Exercise: density of states near the Fermi level and defect formation energy for carbon interstitials

Below are 13 carbon interstitials. For each one the density of states near the Fermi level and defect formation energy were calculated with PBEsol, using Quantum ESPRESSO.

```
crystal    crystal structure                                                                     defect  DOS within 0.4 eV of the Fermi level (states/eV per atom)  defect formation energy (eV)
Sr2TiNbO6             P4/mmm                                           C interstitial, cell of 31 atoms                                                      0.154                           4.3
RhB                NiAs type                                           C interstitial, cell of 33 atoms                                                      0.212                           4.6
Re2C                P6_3/mmc                                           C interstitial, cell of 25 atoms                                                      0.314                           3.1
Au                    I4/mmm  C interstitial, +1.6% biaxial strain in the (001) plane, cell of 28 atoms                                                      0.322                           4.5
TaNbC2                  R-3m                                           C interstitial, cell of 29 atoms                                                      0.326                           5.0
Sb                      R-3m                                           C interstitial, cell of 33 atoms                                                      0.343                           3.7
ScTaH2                  Pmmm                                           C interstitial, cell of 33 atoms                                                      0.345                           0.2
Nb2CN                   Pmmn                                           C interstitial, cell of 33 atoms                                                      0.388                           4.3
Hf2S                P6_3/mmc                                           C interstitial, cell of 25 atoms                                                      0.400                          -1.8
AlMo3                  Pm-3n                                           C interstitial, cell of 33 atoms                                                      0.463                           2.6
TiAl4Ni                 Amm2                                           C interstitial, cell of 37 atoms                                                      0.465                           0.5
AlPtMo6                 Pm-3                                           C interstitial, cell of 33 atoms                                                      0.617                           2.2
FeNi                  P4/mmm  C interstitial, −4.5% biaxial strain in the (001) plane, cell of 33 atoms                                                      0.868                           1.0
```

Of all the crystals, the C interstitial in FeNi has the highest density of states near the Fermi level. It is 0.868 states/eV per atom. At the other end stands the C interstitial in Sr2TiNbO6, with 0.154 states/eV per atom. Sort the crystals by density of states near the Fermi level. The defect formation energy then mostly falls. So a higher density of states near the Fermi level tends to mean a lower defect formation energy. The trend has exceptions. One is the C interstitial in TaNbC2. Its density of states near the Fermi level is 0.326 states/eV per atom, above the 0.154 states/eV per atom of the C interstitial in Sr2TiNbO6. But its defect formation energy, 5.0 eV, is higher than the 4.3 eV of the C interstitial in Sr2TiNbO6. The C interstitial in Sb and the C interstitial in ScTaH2 have nearly the same density of states near the Fermi level, 0.343 states/eV per atom and 0.345 states/eV per atom. Their defect formation energy differs clearly: 3.7 eV against 0.2 eV. The energies below are for neutral defects, with atoms exchanged with the pure elements.